Calculated values of effective hole mass, band gap and effective electron mass: crystals that contain yttrium

The table lists the effective hole mass, band gap and effective electron mass of 14 crystals that contain yttrium, calculated with PBE in SIESTA 5.4.2. Before these calculations, the structures had been relaxed using PBEsol. Unlike the other columns, the mean atomic mass is fixed by the formula and was not calculated. Whether each of these crystals can actually be made is not settled by such calculations. Some are known only on paper.

| crystal | structure | hole mass (mₑ) | mean atomic mass (u) | band gap (eV) | electron mass (mₑ) |
|---|---|---|---|---|---|
| LuYAl2O6 | R32 | 0.9 | 41.4 | 5.4 | 1.38 |
| YTaSi2O8 | I-4m2 | 2.4 | 37.8 | 3.4 | 1.89 |
| YNbO4 | P2/c | 1.7 | 41.0 | 3.3 | 1.87 |
| LaYNb2O8 | P2 | 1.9 | 45.1 | 3.3 | 1.84 |
| YAl4BN6 | P3m1 | 0.7 | 24.3 | 2.1 | 1.52 |
| Y4AlGaN6 | R3 | 1.0 | 44.7 | 2.1 | 0.35 |
| Y2AlGa2N5 | Cm | 0.6 | 41.4 | 1.8 | 0.81 |
| Y2AlIn2N5 | R-3m | 0.6 | 50.4 | 1.4 | 0.38 |
| Y2ScInN4 | R3m | 0.4 | 49.2 | 0.8 | 0.37 |
| YInN2 | Cmmm | 0.5 | 57.9 | 0.8 | 0.13 |
| YSc3InN5 | Cm | 0.5 | 40.9 | 0.7 | 0.38 |
| YScGa2N4 | R-3m | 0.5 | 41.2 | 0.7 | 0.31 |
| Y3Sc2InN6 | Pm | 0.4 | 46.3 | 0.5 | 0.25 |
| Y2Sc6AlGaN10 | P1 | 0.5 | 34.2 | 0.3 | 0.27 |

YTaSi2O8 has the largest effective electron mass in the table, at 1.89 mₑ, while YInN2 has the smallest, at 0.13 mₑ. Where the effective electron mass is larger, the band gap is usually larger too, although the relation is not strict. YNbO4 does not follow this pattern: its effective electron mass is larger than that of LuYAl2O6 (1.87 mₑ against 1.38 mₑ), yet its band gap is smaller (3.3 eV against 5.4 eV). Comparing Y2AlIn2N5 with Y4AlGaN6 gives a further exception. Although the effective electron mass is larger for Y2AlIn2N5 (0.38 mₑ) than for Y4AlGaN6 (0.35 mₑ), the band gap of Y2AlIn2N5 (1.4 eV) is smaller than that of Y4AlGaN6 (2.1 eV). Splitting the table, the 4 crystals that contain oxygen give a mean effective electron mass of 1.75 mₑ, while the others give 0.48 mₑ.